With MS2 in GPAW, the band gap, lattice parameter a and density were calculated for 6 crystals of space group Fm-3m that contain silicon. The table collects the results. Of the listed quantities, only the mean atomic mass is not a calculated result, since the formula fixes it.

| crystal | band gap (eV) | mean atomic mass (u) | a (Å) | density (g/cm³) |
|---|---|---|---|---|
| K2SiF6 | 8.1 | 24.5 | 8.075 | 2.779 |
| Rb2SiF6 | 7.8 | 34.8 | 8.452 | 3.443 |
| Cs2SiF6 | 7.7 | 45.3 | 8.900 | 3.843 |
| Ag2SiF6 | 2.4 | 39.8 | 7.691 | 5.224 |
| Os3Si | 0.0 | 149.7 | 6.018 | 18.247 |
| Mo3Si | 0.0 | 79.0 | 6.159 | 8.983 |

Of all entries, Cs2SiF6 has the largest lattice parameter a (8.900 Å) and Os3Si the smallest (6.018 Å). As a tendency, lattice parameter a drops as density grows. Entries with a higher density generally show a smaller lattice parameter a. Against this tendency, Cs2SiF6 has a higher density than K2SiF6 (3.843 g/cm³ against 2.779 g/cm³) but a larger lattice parameter a (8.900 Å against 8.075 Å). A single element is replaced by the next heavier one from the same group in this series, and the lattice parameter a grows each time: K2SiF6 8.075 Å, Rb2SiF6 8.452 Å, Cs2SiF6 8.900 Å.